**Substitution energy and gap between filled and empty levels of point defects in crystals that contain strontium**

I ran r2SCAN calculations in VASP for 8 point defects in crystals that contain strontium. The table gives their substitution energy and gap between filled and empty levels.

```
crystal    crystal structure                      defect  substitution energy (eV)  gap between filled and empty levels (eV)
SrCuAs              P6_3/mmc  Pd-doped, cell of 24 atoms                      -0.5                                       0.0
SrSc2O4                 Cmcm   Y-doped, cell of 42 atoms                      -0.5                                       0.0
Sr3V2O8                 R-3m  Ta-doped, cell of 26 atoms                      -0.3                                       4.1
SrTe               rock salt  Ba-doped, cell of 32 atoms                      -0.1                                       2.1
SrCaTi2O6              I-42m  Ba-doped, cell of 40 atoms                       0.5                                       2.6
SrCaOsH6               F-43m  Co-doped, cell of 36 atoms                       1.3                                       0.0
SrWO4                 I4_1/a  Sc-doped, cell of 24 atoms                       1.8                                       0.1
SrS                rock salt   P-doped, cell of 54 atoms                       3.8                                       0.0
```

In this set, the gap between filled and empty levels doesn't follow the substitution energy in any clear direction. The defects carry no charge. Their energies count atoms as exchanged with the pure elements.